# Table of minimum direct gap and effective electron mass for crystals of four elements

Calculations with vdW-DF-C09, performed in SIESTA 5.4.2, provide the minimum direct gap and effective electron mass of 18 crystals of four elements, which are shown in the table. The crystal structures were relaxed beforehand with a different method, r2SCAN. The column for mean atomic mass comes from the chemical formula alone and not from the calculations.

```
crystal,structure,minimum direct gap (eV),electron mass (mₑ),mean atomic mass (u)
BaCaSn2O6,P4/mmm,1.642,0.17,51.1
MgZnCdO3,Cmc2_1,0.967,0.20,41.7
CaSn2PbO6,P4/mmm,2.159,0.22,58.1
ScTaSn2O6,Fm-3m,1.839,0.25,55.9
LaTaSn2O6,Fm-3m,1.230,0.26,65.3
Ba2SrTi3O9,P-3m1,1.979,0.55,43.3
Ba2SrTi3O9,Cmmm,1.940,0.56,43.3
Ba2Ti3PbO9,P-3m1,2.049,0.60,51.3
Li2TaNbO6,R-3,2.905,0.60,38.4
Sr2HfTiO6,P4/mmm,2.147,0.61,49.8
Si2GeSnO8,P1,3.210,0.62,31.3
BaCaHf2O6,Amm2,3.943,0.65,63.0
BaCaTi2O6,Amm2,2.391,0.66,36.9
LiWBiO6,Imma,1.524,0.81,55.1
ZrAl2PbO6,R32,2.767,1.32,44.8
CaZrAl2O6,R32,3.680,1.39,28.1
SrZrAl2O6,R32,3.463,1.42,32.9
BaZrAl2O6,R32,3.041,1.44,37.9
```

Crystals with a larger effective electron mass tend to have a larger minimum direct gap as well, although the relation is not strict. A case that does not fit is that of LiWBiO6 and CaSn2PbO6. The effective electron mass is 0.81 mₑ for LiWBiO6 and 0.22 mₑ for CaSn2PbO6, and the minimum direct gap is 1.524 eV and 2.159 eV, so the crystal with the larger effective electron mass here has the smaller minimum direct gap.

Although BaCaHf2O6 and BaCaTi2O6 are almost equal in effective electron mass, at 0.65 mₑ and 0.66 mₑ, their minimum direct gap differs markedly: 3.943 eV against 2.391 eV. The 4 crystals that contain zirconium have a mean minimum direct gap of 3.238 eV, compared with 2.137 eV for the others. The values of minimum direct gap span the interval between MgZnCdO3, at 0.967 eV, and BaCaHf2O6, at 3.943 eV.